## Calculated values of transverse speed of sound, shear modulus, longitudinal speed of sound and volume per atom across crystals that contain arsenic

The table below lists the calculated transverse speed of sound, shear modulus, longitudinal speed of sound and volume per atom of 16 crystals that contain arsenic. All values were obtained with PET-MAD-S 1.6 in UPET.

| crystal | transverse speed of sound (km/s) | shear modulus (GPa) | longitudinal speed of sound (km/s) | volume per atom (Å³) |
|---|---|---|---|---|
| CsSnAs (P6_3mc) | 1.70 | 14.38 | 2.9 | 36.134 |
| MgPbAsP (R3m) | 1.97 | 19.36 | 3.8 | 27.941 |
| Al3In3Sb2AsP3 (P1) | 2.66 | 31.59 | 4.8 | 25.958 |
| GaInAs2 (P3m1) | 2.42 | 31.66 | 4.3 | 25.666 |
| Ga5SbAs6 (P31m) | 1.61 | 13.31 | 3.7 | 24.726 |
| Al6Sb2As3P (P31m) | 3.11 | 36.10 | 5.5 | 24.574 |
| Al4SbAs3 (Pmm2) | 3.07 | 36.50 | 5.4 | 24.467 |
| Al8Sb3As2P3 (P3m1) | 3.19 | 35.76 | 5.7 | 24.323 |
| ZnSnAsP (I2_12_12_1) | 2.67 | 35.61 | 4.7 | 23.947 |
| MgCdSi2As4 (I-4) | 2.74 | 32.46 | 4.9 | 23.694 |
| BeCdGe2As4 (I-4) | 2.66 | 37.01 | 4.7 | 22.516 |
| GaIn2As2N (I-4m2) | 2.51 | 37.17 | 4.6 | 21.781 |
| GaBSbAs (Pmm2) | 3.10 | 54.31 | 5.2 | 20.384 |
| Al3InAs2N2 (Pm) | 3.29 | 48.60 | 6.0 | 17.286 |
| Ru2Mo2As3C (P3m1) | 2.73 | 70.03 | 5.3 | 13.961 |
| CuAsN2 (I-42d) | 3.48 | 76.07 | 6.5 | 11.004 |

The transverse speed of sound and the longitudinal speed of sound largely move together, so a higher transverse speed of sound mostly comes with a higher longitudinal speed of sound. An exception is ZnSnAsP: its transverse speed of sound is higher than that of Al3In3Sb2AsP3 (2.67 km/s against 2.66 km/s), yet its longitudinal speed of sound is lower (4.7 km/s against 4.8 km/s).